## Computed mean nearest-neighbour distance and surface energy of films with (100) faces

The table that follows gives calculated values of mean nearest-neighbour distance and surface energy for 7 films with (100) faces. All calculations were run in the chgnet package with CHGNet 0.3.0+D3(BJ).

| crystal | crystal structure | film | mean nearest-neighbour distance (Å) | surface energy (J/m²) |
|---|---|---|---|---|
| MgSiN2(100) | Pna2_1 | 10.6 Å | 1.7936 | 2.0 |
| Sc2InN3(100) | C2/m | 4.8 Å | 2.1688 | 1.7 |
| MgZnO2(100) | Pmn2_1 | 9.9 Å | 1.9480 | 1.3 |
| ScInO3(100) | C2/m | 5.8 Å | 2.1094 | 1.0 |
| YSc2InN4(100) | I-4m2 | 9.3 Å | 2.2112 | 0.9 |
| LuTiClO3(100) | C2/m | 4.8 Å | 2.0390 | 0.9 |
| Ag2Se(100) | P2_12_12_1 | 9.0 Å | 2.5676 | 0.6 |

A larger mean nearest-neighbour distance generally goes along with a lower surface energy in this table. The tendency is not without exceptions. Thus Sc2InN3(100) has a larger mean nearest-neighbour distance than LuTiClO3(100) (2.1688 Å against 2.0390 Å), yet its surface energy is higher: 1.7 J/m² compared with 0.9 J/m². The surface energy ranges from 0.6 J/m² for Ag2Se(100) to 2.0 J/m² for MgSiN2(100). Splitting the table, one finds a mean surface energy of 1.5 J/m² among the 3 crystals that contain nitrogen and of 0.9 J/m² among the others.